## Films with (001) faces: electron affinity and minimum direct gap

In this exercise we examine 8 films with (001) faces. The table reports their electron affinity and minimum direct gap, each calculated with optB88-vdW as implemented in SIESTA.

| crystal | crystal structure | film | electron affinity (eV) | minimum direct gap (eV) |
|---|---|---|---|---|
| Rb3B3H8F4(001) | – | 10 Å, F at the surface | 0.8 | 5.85 |
| CaCl2(001) | Pnnm | 4.1 Å | 2.2 | 5.82 |
| CsHgSe(001) | – | 7 Å, Cs at the surface | 1.1 | 1.40 |
| RbHgSe(001) | – | 7 Å, Rb at the surface | 1.7 | 1.36 |
| Rb3B3H8Cl4(001) | – | 10 Å, Cl at the surface | 2.4 | 1.22 |
| TlHgSe(001) | – | 7 Å, Tl at the surface | 3.6 | 0.78 |
| SrCaPdO3(001) | – | 13 Å, Ca at the surface | 3.1 | 0.51 |
| Sr2PdO3(001) | – | 13 Å, Sr at the surface | 2.5 | 0.49 |

The electron affinity and the minimum direct gap tend to move in opposite directions: where the electron affinity is larger, the minimum direct gap is mostly smaller. One exception is TlHgSe(001). Its electron affinity of 3.6 eV exceeds the 2.5 eV of Sr2PdO3(001), while its minimum direct gap, at 0.78 eV, is larger than that of Sr2PdO3(001), at 0.49 eV.